Results for crystals of space group R3m: Fermi velocity and lattice parameter a

The table lists the Fermi velocity and lattice parameter a of 6 crystals of space group R3m, which we calculate with rVV10 in Quantum ESPRESSO 7.5.

\begin{tabular}{lrr}
\hline
crystal & mean Fermi velocity (×10⁵ m/s) & a (Å) \\
\hline
GePbTeC & 3.352 & 3.96 \\
SiPbBi2 & 6.540 & 3.99 \\
SiPbSb2 & 4.762 & 4.22 \\
SiPbAs2 & 3.803 & 3.96 \\
NbS2 & 2.066 & 3.37 \\
SnPbTeC & 3.507 & 4.08 \\
\hline
\end{tabular}

Among the crystals, SiPbBi2 reaches the highest Fermi velocity with 6.540 ×10⁵ m/s, while NbS2 shows the lowest Fermi velocity with 2.066 ×10⁵ m/s. Crystals with a larger lattice parameter a mostly have a higher Fermi velocity as well. A comparison of SiPbSb2 and SiPbBi2 runs against this tendency. SiPbSb2 has the larger lattice parameter a of the two (4.22 Å against 3.99 Å), while its Fermi velocity (4.762 ×10⁵ m/s) is lower than that of SiPbBi2 (6.540 ×10⁵ m/s). Grouping the 3 crystals that contain silicon gives a mean Fermi velocity of 5.035 ×10⁵ m/s. Outside this group the mean is 2.975 ×10⁵ m/s. Going down the group in the series SiPbAs2 3.803 ×10⁵ m/s, SiPbSb2 4.762 ×10⁵ m/s, SiPbBi2 6.540 ×10⁵ m/s, we see the Fermi velocity increase step by step.